## Refractive index at 589 nm, static permittivity, maximum zone-centre phonon frequency without LO shift and effective electron mass in crystals of two elements

Listed are 9 crystals of two elements with their refractive index at 589 nm, static permittivity, maximum zone-centre phonon frequency without LO shift and effective electron mass, as calculated with PBEsol in VASP.

| crystal | refractive index at 589 nm | static relative permittivity | max. phonon at Γ, no LO shift (cm⁻¹) | electron mass (mₑ) |
|---|---|---|---|---|
| CaF2 (fluorite) | 1.541 | 7.8 | 320 | 0.547 |
| SiO2 (P3_221) | 1.605 | 4.6 | 1140 | 0.497 |
| MgO (rock salt) | 1.810 | 10.0 | 393 | 0.343 |
| AlN (wurtzite) | 2.224 | 8.6 | 715 | 0.299 |
| GaN (zinc blende) | 2.523 | 10.5 | 533 | 0.158 |
| SiC (zinc blende) | 2.820 | 10.4 | 786 | 0.287 |
| Mg2C3 (Pnnm) | 2.926 | 10.7 | 1744 | 0.455 |
| TiO2 (I4_1/amd) | 2.945 | 48.6 | 621 | 0.562 |
| ScN (zinc blende) | 3.039 | 13.2 | 502 | 0.804 |

The refractive index at 589 nm ranges from 1.541 for CaF2 to 3.039 for ScN. A higher static permittivity tends to go with a higher refractive index at 589 nm. Although the static permittivity of CaF2 is higher than that of SiO2 (7.8 against 4.6), its refractive index at 589 nm is lower (1.541 against 1.605).